# Crystals of three elements: calculated shear modulus, longitudinal speed of sound and band gap

Below are 15 crystals of three elements. Their shear modulus, longitudinal speed of sound and band gap come from PBEsol calculations carried out in the unnamed code. A band gap from PBEsol is typically smaller than the measured one.

| crystal | shear modulus (GPa) | longitudinal speed of sound (km/s) | band gap (eV) |
|---|---|---|---|
| Na3CrBr6 (P-31c) | 6 | 2.70 | 1.67 |
| AlGa3O6 (R3) | 107 | 7.92 | 3.32 |
| Al4As3P (P-43m) | 41 | 6.20 | 1.23 |
| Sr4TeS3 (Pm-3m) | 30 | 4.61 | 2.02 |
| AlIn3N4 (Pm) | 65 | 6.11 | 0.37 |
| Zr2HfN3 (I4/mmm) | 164 | 7.18 | 0.00 |
| HfGeN2 (R3m) | 48 | 5.07 | 0.36 |
| Rb2KF3 (C2/c) | 15 | 3.78 | 5.76 |
| ZrHfN2 (P-6m2) | 163 | 6.77 | 0.00 |
| Pt2WMo (P4/mmm) | 161 | 5.33 | 0.00 |
| Co2NiTe4 (spinel) | 42 | 4.43 | 0.00 |
| W3MoN4 (P-6m2) | 170 | 6.53 | 0.00 |
| MgCO3 (R-3c) | 66 | 8.13 | 5.02 |
| Ba2Sn3O8 (C2/m) | 36 | 5.00 | 2.23 |
| ThMoB4 (Cmmm) | 197 | 7.34 | 0.00 |

AlIn3N4 and MgCO3 show that a similar shear modulus need not mean a similar band gap. The shear moduli are 65 GPa and 66 GPa, the band gaps 0.37 eV and 5.02 eV. Crystals with a higher shear modulus mostly have a smaller band gap. The tendency does not hold for AlGa3O6 and Al4As3P. Although AlGa3O6 has the higher shear modulus, 107 GPa compared with 41 GPa, its band gap of 3.32 eV is larger than the 1.23 eV of Al4As3P. A mean band gap of 3.52 eV holds for the 3 crystals that contain oxygen, against 0.95 eV for the rest.